# Crystals of space group P4/mmm that contain sulfur: formation energy, density and net spin moment per atom

Below are the formation energy, density and net spin moment per atom of 8 crystals of space group P4/mmm that contain sulfur. We calculated them with PBE, using VASP 6.6.1.

\begin{tabular}{lrrr}
\hline
crystal & formation energy (eV/atom) & density (g/cm³) & net moment per atom (μB) \\
\hline
Eu2TeS & -1.82 & 6.4 & 3.492 \\
KGdIr2S6 & -0.59 & 6.3 & 0.654 \\
PrMnSO2 & -1.86 & 6.0 & 1.183 \\
CeTiSO2 & -2.45 & 5.6 & 0.237 \\
PrAlSO2 & -2.33 & 5.5 & 0.400 \\
KGdRu2S6 & -0.63 & 4.8 & 0.661 \\
VZnSO2 & -1.34 & 4.4 & 0.136 \\
SrFeS2N & -0.52 & 4.3 & 0.300 \\
\hline
\end{tabular}

On the whole, a crystal with a larger net spin moment per atom also has a higher density. This is a tendency, not a law. Compare KGdRu2S6 and CeTiSO2. KGdRu2S6 has the larger net spin moment per atom, 0.661 μB against 0.237 μB. But its density, 4.8 g/cm³, is lower than the 5.6 g/cm³ of CeTiSO2. With 0.654 μB and 0.661 μB, KGdIr2S6 and KGdRu2S6 are nearly level in net spin moment per atom. In density they differ clearly: 6.3 g/cm³ against 4.8 g/cm³. PBE tends to overestimate volumes slightly. This makes the densities slightly too low. Not all of these crystals are known to be makeable. Some exist only on paper, and these calculations do not settle the matter.